# Magnesium vacancies and their outward shift of the neighbours and defect formation energy

This section reports the outward shift of the neighbours and defect formation energy of 16 magnesium vacancies. The values were computed at the PBE level using VASP 6.6.1.

| crystal | crystal structure | defect | mean outward shift of neighbours (Å) | defect formation energy (eV) |
|---|---|---|---|---|
| Mg2ZnO3 | C2/m | Mg vacancy (site 1 of 3), cell of 35 atoms | 0.159 | 7.18 |
| MgAu2SiO4 | P-3m1 | Mg vacancy, cell of 31 atoms | 0.024 | 7.59 |
| Mg3Zn4O7 | R3m | Mg vacancy (site 2 of 3), cell of 41 atoms | 0.327 | 8.19 |
| MgZn3Se2S2 | P3m1 | Mg vacancy, cell of 31 atoms | −0.170 | 4.30 |
| Mg2Cd4Se3S3 | P-3m1 | Mg vacancy, cell of 35 atoms | 0.160 | 3.91 |
| MgZn2 | cubic Laves | Mg vacancy, cell of 23 atoms | −0.027 | 0.95 |
| Li3Mg2 | C2/m | Mg vacancy, cell of 34 atoms | −0.079 | 0.63 |
| MgCu2O4 | I4_1/a | Mg vacancy, cell of 27 atoms | 0.149 | 8.44 |
| Mg2Hg3Te4S | Cm | Mg vacancy (next to 4 Te), cell of 29 atoms | −0.251 | 3.10 |
| MgPb3Se4 | R-3m | Mg vacancy, cell of 31 atoms | 0.132 | 3.22 |
| MgF2 | P4_2/mnm | Mg vacancy, +1.5% biaxial strain in the (001) plane, cell of 23 atoms | 0.181 | 12.61 |
| Mg2PCl | P3m1 | Mg vacancy (4-fold site), cell of 35 atoms | 0.056 | 3.27 |
| Mg5Hg3 | P6_3/mcm | Mg vacancy (5-fold site), cell of 31 atoms | −0.119 | 1.00 |
| MgO | R-3m | Mg vacancy, −2.4% biaxial strain in the (111) plane, cell of 31 atoms | 0.089 | 8.13 |
| MgZnO2 | P3m1 | Mg vacancy (site 3 of 3), cell of 35 atoms | 0.262 | 8.18 |
| MgZn3Te4 | P-43m | Mg vacancy, cell of 31 atoms | −0.244 | 3.06 |

The outward shift of the neighbours ranges from −0.251 Å for the Mg vacancy in Mg2Hg3Te4S to 0.327 Å for the Mg vacancy in Mg3Zn4O7. The defect formation energy and the outward shift of the neighbours tend to increase together. The tendency does not hold for the Mg vacancy in Mg2Hg3Te4S and the Mg vacancy in Li3Mg2. Of the two, the Mg vacancy in Mg2Hg3Te4S has the higher defect formation energy, at 3.10 eV compared with 0.63 eV. Its outward shift of the neighbours, however, is smaller: −0.251 Å compared with −0.079 Å. A mean outward shift of the neighbours of 0.168 Å is found for the 6 crystals that contain oxygen. The rest of the table gives a mean of −0.036 Å.